### Crystals that contain copper and their density of states near the Fermi level and formation energy

The density of states near the Fermi level and formation energy were calculated for 9 crystals that contain copper. The method is r2SCAN. The program is the unnamed code. Note on the mean atomic mass: it is taken from the formula. It was not calculated.

```
crystal,structure,mean atomic mass (u),DOS within 0.2 eV of the Fermi level (states/eV per atom),formation energy (eV/atom)
BeCu3S4,P-43m,41,0.5,-0.50
MnCu2N2,P-3m1,42,0.2,0.09
ZrCu,Cmcm,77,0.9,-0.14
TiCu4Ir,F-43m,82,0.8,-0.19
CuAg2Mo2,I4mm,94,0.7,0.43
CuPdSnSb,P3m1,103,0.3,-0.24
Al2CuPt3,P4/mmm,117,0.3,-0.82
CuPt,Pmmn,129,0.8,-0.11
Ta4Cu3,P6/mmm,131,0.7,0.02
```

The density of states near the Fermi level is highest for ZrCu (0.9 states/eV per atom) and lowest for MnCu2N2 (0.2 states/eV per atom). Knowing the formation energy does not help to predict the density of states near the Fermi level in this set.